Calculated values of formation energy and volume per atom are given for 12 crystals of space group Im-3. All calculations were carried out in VASP at the PBEsol level.

```
crystal      formation energy (eV/atom)  volume per atom (Å³)
CaCu4Sb12                         -0.06                  24.3
NiSb3                             -0.17                  23.7
CeRu4Sb12                         -0.35                  23.3
BaFe4Sb12                         -0.26                  22.2
LaFe4Sb12                         -0.29                  21.8
Ag12W                              0.33                  17.2
Hf4Hg3SnO12                       -2.36                  12.9
Zr4Zn3SnO12                       -2.58                  12.0
Hf4Zn3SnO12                       -2.67                  11.8
Ti4Zn3SnO12                       -2.41                  10.4
SrCu7O12                          -0.77                   9.6
SrFe7O12                          -1.46                   9.1
```

For most crystals in the table, a larger volume per atom is accompanied by a higher formation energy. An exception to this tendency is CeRu4Sb12: its volume per atom is larger than that of Ag12W (23.3 Å³ against 17.2 Å³), yet its formation energy is lower (-0.35 eV/atom against 0.33 eV/atom). A mean volume per atom of 23.1 Å³ is obtained for the 5 crystals that contain antimony, compared with 11.9 Å³ for the others.